### Tin-doped crystals: substitution energy and change in volume per atom

Here are 13 tin-doped crystals. For each I give the substitution energy and change in volume per atom as I calculated them at the rVV10 level with the unnamed plane-wave code.

| crystal | crystal structure | defect | substitution energy (eV) | change in volume (%) |
|---|---|---|---|---|
| GeBiTe3 | P-31m | Sn-doped, cell of 30 atoms | 0.012 | −1.059 |
| Ge2As2Te5 | P-3m1 | Sn-doped, cell of 36 atoms | −0.306 | 1.270 |
| SiBi4Te7 | P-3m1 | Sn-doped, cell of 48 atoms | 0.073 | −0.423 |
| Bi3Se4 | R-3m | Sn-doped, cell of 28 atoms | −0.604 | −0.146 |
| Al4Se3S | P3m1 | Sn-doped, cell of 32 atoms | 1.774 | 0.848 |
| Hf5Te3Se7 | P3m1 | Sn-doped, cell of 45 atoms | 2.850 | 1.203 |
| GeSe | Pnma | Sn-doped, cell of 32 atoms | 1.863 | 0.428 |
| Ge2Sb4Te7Se | Cm | Sn-doped, cell of 28 atoms | −0.287 | −0.236 |
| SbAsSe3 | Pnma | Sn-doped, cell of 40 atoms | 0.062 | −0.453 |
| ScGeSbTe4 | R3m | Sn-doped, cell of 28 atoms | −0.632 | 0.011 |
| Bi4Sb2Te9 | C2/m | Sn-doped, cell of 30 atoms | −0.131 | −0.294 |
| Sc2Ge2Te5 | P-3m1 | Sn-doped, cell of 36 atoms | 2.343 | 0.838 |
| WTe2 | P6_3/mmc | Sn-doped, cell of 24 atoms | 1.979 | −0.839 |

I get the highest substitution energy for Sn-doped Hf5Te3Se7 (2.850 eV) and the lowest substitution energy for Sn-doped ScGeSbTe4 (−0.632 eV). I looked for a trend between substitution energy and change in volume per atom, but the values look scattered.